# Crystals that contain gallium: mean nearest-neighbour distances

This table collects calculated mean nearest-neighbour distances for 13 crystals that contain gallium, obtained with PBEsol as implemented in VASP. From the formula alone follows the mean atomic mass, so this column is not a calculated result.

| crystal | structure | mean atomic mass (u) | mean nearest-neighbour distance (Å) |
|---|---|---|---|
| NaGaO2 | Pna2_1 | 31.2 | 1.96 |
| ScGaN2 | Imma | 35.7 | 2.15 |
| Ga2SbN | Pm | 68.8 | 2.18 |
| Ga5Sb4N | I-4 | 85.0 | 2.31 |
| Ti3Ga2Ni3B | Amm2 | 52.2 | 2.32 |
| Ga6As5N | P3m1 | 67.2 | 2.32 |
| Ga3InP4 | Pmm2 | 56.0 | 2.38 |
| Ga4In3AgS8 | P4/m | 61.7 | 2.43 |
| Ga6InAs7 | R3m | 75.5 | 2.46 |
| AlGa3Sb2P2 | Pmm2 | 67.7 | 2.46 |
| AlGa4In3As8 | Pm | 78.1 | 2.49 |
| AlGaIn2Sb2As2 | Pc | 90.0 | 2.55 |
| Ga2Te3 | Imm2 | 104.4 | 2.60 |

There is a tendency for the mean atomic mass to be higher where the mean nearest-neighbour distance is larger. One case against the tendency: Ga3InP4, with a larger mean nearest-neighbour distance than Ga2SbN (2.38 Å against 2.18 Å), has a mean atomic mass of 56.0 u, which is lower than the 68.8 u of Ga2SbN. An exception of the same kind is Ga4In3AgS8 compared with Ga5Sb4N. Here Ga4In3AgS8 has the larger mean nearest-neighbour distance (2.43 Å against 2.31 Å for Ga5Sb4N), and its mean atomic mass is nevertheless lower (61.7 u against 85.0 u). Of all entries, Ga2Te3 has the largest mean nearest-neighbour distance (2.60 Å) and NaGaO2 the smallest (1.96 Å). A close match in mean nearest-neighbour distance does not mean a close match in mean atomic mass: Ga5Sb4N and Ti3Ga2Ni3B have 2.31 Å and 2.32 Å, but 85.0 u and 52.2 u.